This table holds the calculated formation energy, density of states near the Fermi level, volume per atom and Fermi velocity of 11 crystals that contain niobium. The calculations were done in GPAW 26.7.0 at the WC level.

| crystal | formation energy (eV/atom) | DOS within 0.2 eV of the Fermi level (states/eV per atom) | volume per atom (Å³) | mean Fermi velocity (×10⁵ m/s) |
|---|---|---|---|---|
| NbW (R-3m) | 0.3628 | 0.89 | 17.02 | 6.01 |
| TaNb (R-3m) | 0.3032 | 1.45 | 18.13 | 5.18 |
| NbCu (CsCl type) | 0.1858 | 0.66 | 14.80 | 4.13 |
| TaNbW2 (Pmmm) | −0.0623 | 0.72 | 16.55 | 6.39 |
| Nb2AlCu (Pmmm) | −0.1283 | 0.65 | 15.52 | 3.83 |
| NbCo2Ru (P4/mmm) | −0.1864 | 1.03 | 12.59 | 3.29 |
| NbCo2Ni (P4/mmm) | −0.2580 | 0.66 | 11.76 | 2.43 |
| NbMoC2 (P4/mmm) | −0.2840 | 0.46 | 10.60 | 6.81 |
| NbCo2Pt (P4/mmm) | −0.3962 | 0.54 | 12.97 | 3.04 |
| TaNbC (P3m1) | −0.6126 | 0.30 | 13.76 | 3.20 |
| TaNbC2 (P4/mmm) | −0.6663 | 0.34 | 11.01 | 8.61 |

TaNb has the largest volume per atom of all entries (18.13 Å³), while NbMoC2 has the smallest (10.60 Å³). Crystals with a higher formation energy mostly have a larger volume per atom as well.

This does not hold for NbCo2Ni and TaNbC. The formation energy of NbCo2Ni is higher (−0.2580 eV/atom against −0.6126 eV/atom), but its volume per atom of 11.76 Å³ is smaller than the 13.76 Å³ of TaNbC. The 3 crystals that contain carbon have a mean volume per atom of 11.79 Å³, while the others average 14.92 Å³.